# Computed density and volume per atom of crystals that contain iridium

The density and volume per atom given here for 10 crystals that contain iridium were obtained by calculation, using PBEsol as implemented in VASP 6.6.1. The mean atomic mass in the table is not a result of the calculations. It follows directly from the chemical formula.

```
crystal,mean atomic mass (u),density (g/cm³),volume per atom (Å³)
TaVIr2O8 (Cmm2),62.03,9.64,10.7
Ti2TaIrO8 (Pmmm),49.74,7.63,10.8
MnCoIrSi (F-43m),83.54,11.41,12.2
NiIr (R-3m),125.46,16.73,12.4
Ba2TaIrO6 (P4/mmm),74.38,9.30,13.3
Ni3Ir5Ge4 (Pmm2),118.97,14.68,13.5
CoPtIr2Si4 (Pm),93.85,11.38,13.7
Li3Zr2Ir3B (R3m),87.86,10.60,13.8
Ir4Si3Ge (Pmc2_1),115.72,13.37,14.4
ZrNb2IrSi4 (Pm),72.70,7.93,15.2
```

Crystals with a higher mean atomic mass mostly have a higher density as well, though not in every case. Ba2TaIrO6 and TaVIr2O8 go against this tendency. The mean atomic mass of Ba2TaIrO6 (74.38 u) is higher than that of TaVIr2O8 (62.03 u), yet its density (9.30 g/cm³) is lower than the density of TaVIr2O8 (9.64 g/cm³). The greater room taken up by the atoms of Ba2TaIrO6 accounts for its lower density. At 13.3 Å³ per atom against 10.7 Å³ for TaVIr2O8, this outweighs the effect of the heavier atoms in Ba2TaIrO6.